We calculated the mean nearest-neighbour distance and minimum optical phonon frequency of 9 crystals that contain selenium with PBE. The calculations were run in Quantum ESPRESSO 7.5. The results are in the table. The mean atomic mass follows from the formula alone. It is not a result of the calculations.

| crystal | mean atomic mass (u) | mean nearest-neighbour distance (Å) | min. optical phonon at Γ (cm⁻¹) |
|---|---|---|---|
| La2SeO2 (P-3m1) | 77.76 | 2.56 | 98.6 |
| Sc2BeP2Se (P-6m2) | 39.97 | 2.34 | 50.5 |
| ZnCd2SeS2 (Imm2) | 72.22 | 2.50 | 48.3 |
| CsNaSe (P4/nmm) | 78.29 | 3.25 | 46.9 |
| MgCdSe2 (R3m) | 73.66 | 2.63 | 44.1 |
| MgZnSe2 (R-3m) | 61.91 | 2.70 | 40.6 |
| NbTl3Se4 (I-43m) | 127.74 | 2.74 | 26.9 |
| Mg3Zn2CdSe6 (P3m1) | 65.83 | 2.55 | 25.4 |
| K2CdSe2O6 (R-3m) | 40.41 | 1.99 | -46.4 |

In this table, the minimum optical phonon frequency and the mean atomic mass do not seem to be related. In the table, the minimum optical phonon frequency ranges from -46.4 cm⁻¹ for K2CdSe2O6 to 98.6 cm⁻¹ for La2SeO2. So La2SeO2 has the highest minimum optical phonon frequency and K2CdSe2O6 the lowest minimum optical phonon frequency.

A negative value in this table marks an imaginary phonon frequency. If one appears, the structure is not stable in this form. We cannot tell from these calculations whether every crystal here can be made. Some are only on paper.